Results for crystals of three elements: formation energy and maximum atomic spin moment

The table below lists the formation energy and maximum atomic spin moment of 12 crystals of three elements. I calculated all values with PBE in VASP.

```
crystal    structure  formation energy (eV/atom)  max. spin moment of an atom (μB)
SrCo4B          Pnma                        0.05                              1.51
LiNiSi4       I4/mcm                       -0.09                              0.00
Nb2CrP            C2                       -0.44                              1.02
Nb3GaFe8        P3m1                       -0.14                              1.53
Sc2Fe21B6      Fm-3m                       -0.24                              2.55
Sc2Fe5C4        Pbam                       -0.05                              0.33
LuZnNi          Pnma                       -0.50                              0.00
Ni2Pd2Pt3        R3m                        0.02                              0.86
LaMn5Al7          C2                       -0.26                              2.62
V4AlTe8        F-43m                       -0.36                              1.74
ZrMnSn         P-62m                       -0.26                              3.24
FePtB           Fmmm                       -0.05                              2.46
```

In this table I find no clear relation between the maximum atomic spin moment and the formation energy. Among these crystals, the formation energy of SrCo4B is highest, at 0.05 eV/atom, while that of LuZnNi is lowest, at -0.50 eV/atom.